Calculated surface energy and band gap of films that contain arsenic

Below are the surface energy and band gap of 9 films that contain arsenic. All values come from calculations with LDA in SIESTA.

<table>
<tr><th>crystal</th><th>crystal structure</th><th>film</th><th>surface energy (J/m²)</th><th>band gap (eV)</th></tr>
<tr><td>Ga3AsP2(010)</td><td>Imm2</td><td>17.5 Å</td><td>1.0</td><td>0.815</td></tr>
<tr><td>AlGaInAs3(11-20)</td><td>P3m1</td><td>4.1 Å</td><td>0.7</td><td>1.692</td></tr>
<tr><td>NiAs2(100)</td><td>Pnnm</td><td>7.1 Å</td><td>1.8</td><td>0.000</td></tr>
<tr><td>Nb2AsP(010)</td><td>Imm2</td><td>5.1 Å</td><td>3.0</td><td>0.000</td></tr>
<tr><td>CaBe2As2(11-20)</td><td>P-3m1</td><td>5.7 Å</td><td>1.1</td><td>0.729</td></tr>
<tr><td>BaRh2As2(101)</td><td>I4/mmm</td><td>11.5 Å</td><td>1.1</td><td>0.000</td></tr>
<tr><td>ZrHfAs4(100)</td><td>Pmn2_1</td><td>7.3 Å</td><td>1.6</td><td>0.000</td></tr>
<tr><td>CdSnAs2(11-20)</td><td>R-3m</td><td>6.0 Å</td><td>0.9</td><td>0.000</td></tr>
<tr><td>In3As2N(11-20)</td><td>P3m1</td><td>4.0 Å</td><td>0.4</td><td>1.560</td></tr>
</table>

Among these crystals, Nb2AsP(010) has the highest surface energy, at 3.0 J/m², while In3As2N(11-20) has the lowest, at 0.4 J/m². The surface energy and the band gap tend to move in opposite directions: crystals with a higher surface energy mostly show a smaller band gap. The tendency does not hold for CaBe2As2(11-20) and CdSnAs2(11-20). Of the two, CaBe2As2(11-20) has the higher surface energy (1.1 J/m² against 0.9 J/m²), while its band gap is larger: 0.729 eV against 0.000 eV.